For 10 crystals of space group Imm2, the density, volume per atom and minimum direct gap were calculated with PBE using Quantum ESPRESSO. The results are collected in the following table.

```
crystal    density (g/cm³)  volume per atom (Å³)  minimum direct gap (eV)
NaS2N                1.657                25.340                     0.82
Al3SbP2              3.108                23.563                     0.77
AlGaTlP3             4.713                23.134                     0.69
Al2GaAs2P            3.721                22.650                     1.52
AlGaInP3             3.722                22.637                     1.35
Al3As2P              3.204                22.612                     1.62
Si5Ge                2.821                20.901                     1.06
LaAl2BiO6            7.432                11.123                     3.23
ScAlInN3             5.722                11.064                     1.92
LaScAl2O6            5.286                10.487                     3.75
```

In general, the volume per atom is smaller where the density is higher, with some exceptions. Not every pair follows the trend, however. AlGaTlP3 has a higher density than Si5Ge, with 4.713 g/cm³ compared with 2.821 g/cm³, but its volume per atom of 23.134 Å³ is larger than the 20.901 Å³ of Si5Ge.

The atoms of AlGaTlP3 are heavier on average than those of Si5Ge (65.67 u against 35.51 u). This accounts for the greater density of AlGaTlP3, even though its volume per atom is larger. Another exception is found for LaAl2BiO6 and LaScAl2O6. Although LaAl2BiO6 has the higher density, at 7.432 g/cm³ against 5.286 g/cm³, its volume per atom of 11.123 Å³ is larger than the 10.487 Å³ obtained for LaScAl2O6. The higher density of LaAl2BiO6 compared with LaScAl2O6, despite its larger volume per atom, follows from its mean atomic mass of 49.78 u, which exceeds the 33.38 u of LaScAl2O6.